**Crystals of space group R-3m compared by Fermi velocity and density of states near the Fermi level**

This table covers 8 crystals of space group R-3m and gives Fermi velocity and density of states near the Fermi level for each. The values come from PBE calculations run in ABINIT.

| crystal | mean Fermi velocity (×10⁵ m/s) | DOS within 0.2 eV of the Fermi level (states/eV per atom) |
|---|---|---|
| In | 14.74 | 0.417 |
| Mg | 10.27 | 0.398 |
| AgPt | 8.16 | 0.417 |
| CuPt | 7.09 | 0.451 |
| Ti2C | 2.85 | 0.642 |
| Ti2Si | 2.14 | 0.535 |
| Sc | 1.99 | 1.972 |
| Ti2Ge | 1.92 | 0.605 |

Where the density of states near the Fermi level is higher, the Fermi velocity is mostly lower. One exception is In. Its density of states near the Fermi level is higher than that of Mg, 0.417 states/eV per atom against 0.398 states/eV per atom. Yet its Fermi velocity is higher, 14.74 ×10⁵ m/s against 10.27 ×10⁵ m/s. Down one group of the periodic table: Ti2C 0.642 states/eV per atom, Ti2Si 0.535 states/eV per atom, Ti2Ge 0.605 states/eV per atom. The density of states near the Fermi level does not change in one direction throughout.